# Minimum direct gap and effective electron mass of crystals of two elements

The table lists the minimum direct gap and effective electron mass of 6 crystals of two elements, as calculated with PBE+SOC in Elk. Prior to these calculations, the structures had been relaxed with r2SCAN. The mean atomic mass column follows directly from the formula, not from the calculations.

<table>
<tr><th>crystal</th><th>mean atomic mass (u)</th><th>minimum direct gap (eV)</th><th>electron mass (mₑ)</th></tr>
<tr><td>KF</td><td>29.0</td><td>6.24</td><td>0.54</td></tr>
<tr><td>KBr</td><td>59.5</td><td>4.27</td><td>0.38</td></tr>
<tr><td>NaCl</td><td>29.2</td><td>5.15</td><td>0.40</td></tr>
<tr><td>LiCl</td><td>21.2</td><td>6.41</td><td>0.47</td></tr>
<tr><td>KCl</td><td>37.3</td><td>5.16</td><td>0.45</td></tr>
<tr><td>KI</td><td>83.0</td><td>3.63</td><td>0.33</td></tr>
</table>

The effective electron mass mostly increases along with the minimum direct gap. An exception is LiCl: its minimum direct gap is larger than that of KF (6.41 eV against 6.24 eV), yet its effective electron mass is smaller (0.47 mₑ against 0.54 mₑ).

KF has the largest effective electron mass of the table, 0.54 mₑ, and KI the smallest, 0.33 mₑ. For KF 0.54 mₑ, KCl 0.45 mₑ, KBr 0.38 mₑ, KI 0.33 mₑ, differing only in one element taken down a group, each step lowers the effective electron mass.